The following table gives gap between filled and empty levels, change in volume per atom and distance to the site's neighbours for 12 point defects in crystals that contain oxygen. The values were obtained from HSE06 calculations performed with the unnamed code.

```
crystal  crystal structure                      defect  gap between filled and empty levels (eV)  change in volume (%)  mean distance to neighbours (Å)
SrTiO3    cubic perovskite  Ce-doped, cell of 40 atoms                                      3.39                  5.32                             2.12
Ca3GeO               Pm-3m   S-doped, cell of 40 atoms                                      0.53                  4.37                             2.55
ZrO2                P2_1/c  Ce-doped, cell of 24 atoms                                      4.04                  2.77                             2.26
SiO2                  C2/c  Ge-doped, cell of 24 atoms                                      7.10                  2.22                             1.73
SrCaO4                  C2  La-doped, cell of 54 atoms                                      3.21                  1.70                             2.47
Cu2O                 Pn-3m  Re-doped, cell of 24 atoms                                      1.16                  1.49                             1.86
TiO2              P4_2/mnm  Pt-doped, cell of 24 atoms                                      2.57                  0.68                             1.99
HfO2              P4_2/nmc  Er-doped, cell of 24 atoms                                      1.47                  0.29                             2.16
RbReO4              I4_1/a  Tc-doped, cell of 48 atoms                                      5.43                 -0.09                             1.70
La2O3                P-3m1  Er-doped, cell of 45 atoms                                      5.31                 -1.02                             2.43
CdSbO3                  R3  Al-doped, cell of 40 atoms                                      0.00                 -1.98                             2.07
BaWO4               I4_1/a  Ca-doped, cell of 24 atoms                                      6.22                 -5.44                             2.63
```

No clear relation between change in volume per atom and gap between filled and empty levels is evident in this table.